## Films with (111) faces: minimum direct gap and electron affinity

Below are the minimum direct gap and electron affinity of 8 films with (111) faces, each obtained from a WC calculation in SIESTA 5.4.2.

| crystal | crystal structure | film | minimum direct gap (eV) | electron affinity (eV) |
|---|---|---|---|---|
| Ag2O(111) | Pn-3m | 8.1 Å | 0.62 | 4.58 |
| Si3F(111) | – | 10 Å, H-capped, F at the surface | 1.28 | 5.76 |
| Si3Br(111) | – | 10 Å, H-capped, Br at the surface | 1.36 | 4.37 |
| Si(111) | diamond | 12.6 Å, H-capped | 1.60 | 3.86 |
| Si3H(111) | – | 10 Å, H-capped, H at the surface | 1.68 | 3.78 |
| RbNaS(111) | – | 9 Å, Na at the surface | 1.94 | 2.05 |
| Rb2S(111) | – | 9 Å, Rb at the surface | 2.43 | 0.33 |
| SrF2(111) | fluorite | 10.2 Å | 7.01 | 0.43 |

A larger minimum direct gap mostly goes with a smaller electron affinity in this table. One case against the trend: for Si3F(111) the minimum direct gap is 1.28 eV and the electron affinity is 5.76 eV, for Ag2O(111) the minimum direct gap is 0.62 eV and the electron affinity is 4.58 eV. The larger minimum direct gap here comes with the larger electron affinity. Range of the minimum direct gap: from 0.62 eV for Ag2O(111) to 7.01 eV for SrF2(111).